# Crystals that contain thallium: volume per atom and elastic constant C13

The table lists the volume per atom and elastic constant C13 of 13 crystals that contain thallium, calculated with PBE in VASP 6.6.1.

```json
[
  {"crystal": "GaTlTe2", "structure": "I4/mcm", "volume per atom (Å³)": 32.3, "C13 (GPa)": 11},
  {"crystal": "Tl2Te5", "structure": "I4/m", "volume per atom (Å³)": 37.7, "C13 (GPa)": 6},
  {"crystal": "TiTl2As2S6", "structure": "P-3", "volume per atom (Å³)": 25.5, "C13 (GPa)": 13},
  {"crystal": "TlBiTe2", "structure": "R-3m", "volume per atom (Å³)": 36.3, "C13 (GPa)": 20},
  {"crystal": "TlSbTe2", "structure": "R-3m", "volume per atom (Å³)": 34.8, "C13 (GPa)": 21},
  {"crystal": "Tl2IBr", "structure": "P4/mmm", "volume per atom (Å³)": 36.3, "C13 (GPa)": 10},
  {"crystal": "CsTlBr2", "structure": "P-3m1", "volume per atom (Å³)": 44.3, "C13 (GPa)": 9},
  {"crystal": "Ga2TlP3", "structure": "I-4m2", "volume per atom (Å³)": 23.1, "C13 (GPa)": 46},
  {"crystal": "KTlI2", "structure": "P-3m1", "volume per atom (Å³)": 46.1, "C13 (GPa)": 9},
  {"crystal": "InTlTe2", "structure": "I4/mcm", "volume per atom (Å³)": 34.7, "C13 (GPa)": 11},
  {"crystal": "CsTlCl2", "structure": "P-3m1", "volume per atom (Å³)": 39.2, "C13 (GPa)": 11},
  {"crystal": "KTlCl2", "structure": "P-3m1", "volume per atom (Å³)": 33.7, "C13 (GPa)": 12},
  {"crystal": "LiTlF4", "structure": "R-3m", "volume per atom (Å³)": 12.9, "C13 (GPa)": 41}
]
```

The highest elastic constant C13 belongs to Ga2TlP3 (46 GPa) and the lowest to Tl2Te5 (6 GPa). There is a general tendency for the volume per atom to decrease as the elastic constant C13 increases.

Compare TlBiTe2 with GaTlTe2: the elastic constant C13 is 20 GPa and 11 GPa respectively, so TlBiTe2 has the higher elastic constant C13, yet its volume per atom is larger (36.3 Å³ against 32.3 Å³). TlSbTe2 and TiTl2As2S6 are a further exception. TlSbTe2 has the higher elastic constant C13 (21 GPa against 13 GPa), yet its volume per atom of 34.8 Å³ is larger than that of TiTl2As2S6, which is 25.5 Å³.